## Table of volume per atom, elastic constant C44, elastic constant C12 and formation energy for crystals of four elements

Calculations with MACE-MPA-0, carried out in MACE, gave the volume per atom, elastic constant C44, elastic constant C12 and formation energy of 12 crystals of four elements shown in the table.

| crystal | structure | volume per atom (Å³) | C44 (GPa) | C12 (GPa) | formation energy (eV/atom) |
|---|---|---|---|---|---|
| HfW2CN2 | P-3m1 | 10.9 | 72.45 | 211.92 | -0.624 |
| TiAlBi2O6 | P4/mmm | 11.8 | 92.97 | 91.33 | -2.140 |
| LiScIr4O8 | F-43m | 11.8 | 0.43 | 119.55 | -1.208 |
| Rb2TaNbO6 | Fm-3m | 13.7 | 101.84 | 80.79 | -2.609 |
| V2CoNiSi2 | P-4m2 | 13.7 | 79.88 | 127.66 | -0.408 |
| TiTaNbIr9 | P4mm | 15.0 | 222.50 | 245.10 | -0.666 |
| Li16Ta2As8O | R-3 | 17.5 | 22.47 | 22.33 | -0.773 |
| Sc2Al2As3N | I4/mmm | 18.0 | 41.19 | 64.07 | -0.793 |
| Be4CdTeS4 | R3m | 18.3 | 27.14 | 41.75 | -0.701 |
| Al4SbAsP2 | R3m | 23.2 | 31.37 | 56.07 | -0.430 |
| BeAg2PbSe4 | I-4 | 25.7 | 15.44 | 45.51 | -0.304 |
| Cd2Pb3Te4Se | R-3m | 31.6 | 17.92 | 34.16 | -0.412 |

The elastic constant C12 was highest for TiTaNbIr9 (245.10 GPa) and lowest for Li16Ta2As8O (22.33 GPa). On the whole, the volume per atom and the elastic constant C12 moved in opposite directions: crystals whose volume per atom was larger mostly had a lower elastic constant C12.

The trend was broken by TiTaNbIr9 and TiAlBi2O6: although the volume per atom was larger for TiTaNbIr9 (15.0 Å³) than for TiAlBi2O6 (11.8 Å³), the elastic constant C12 of TiTaNbIr9 was higher, at 245.10 GPa against 91.33 GPa. A mean elastic constant C12 of 47.49 GPa was found for the 3 crystals that contain arsenic, against 110.86 GPa for the others. Calculations of this kind do not show whether all of these crystals can be made, and some of them exist only on paper.